## Mean nearest-neighbour distance and surface energy computed for films with (11-20) faces

The mean nearest-neighbour distance and surface energy of 14 films with (11-20) faces are given in the table. All of them were obtained from calculations with PET-OMat-S in UPET 0.3.1.

```
crystal,crystal structure,film,mean nearest-neighbour distance (Å),surface energy (J/m²)
AlAuTe2(11-20),P3m1,4.4 Å,2.606,0.0
Cd2TeSe(11-20),R3m,8.9 Å,2.689,0.2
InHgPSe(11-20),R3m,6.3 Å,2.551,0.4
CdZnS2(11-20),R3m,6.0 Å,2.356,0.4
Mg2AsI(11-20),P3m1,8.2 Å,2.666,0.4
MgCdS2(11-20),R3m,8.1 Å,2.438,0.4
AlSb(11-20),wurtzite,10.9 Å,2.676,0.5
GaAlAs2(11-20),P3m1,4.0 Å,2.423,0.5
Al4InSb5(11-20),R3m,6.7 Å,2.704,0.5
Ga5As3P2(11-20),R3m,8.0 Å,2.405,0.6
AlAg(11-20),WC type,5.8 Å,2.683,0.8
Ag(11-20),hcp,4.4 Å,2.846,0.8
ScInN2(11-20),R-3m,6.5 Å,2.132,1.8
NbVC2(11-20),P-6m2,7.6 Å,1.951,2.8
```

Ag(11-20) has the largest mean nearest-neighbour distance in the table, at 2.846 Å. The smallest mean nearest-neighbour distance belongs to NbVC2(11-20), at 1.951 Å. If you sort the crystals by mean nearest-neighbour distance, the surface energy jumps around without any clear trend.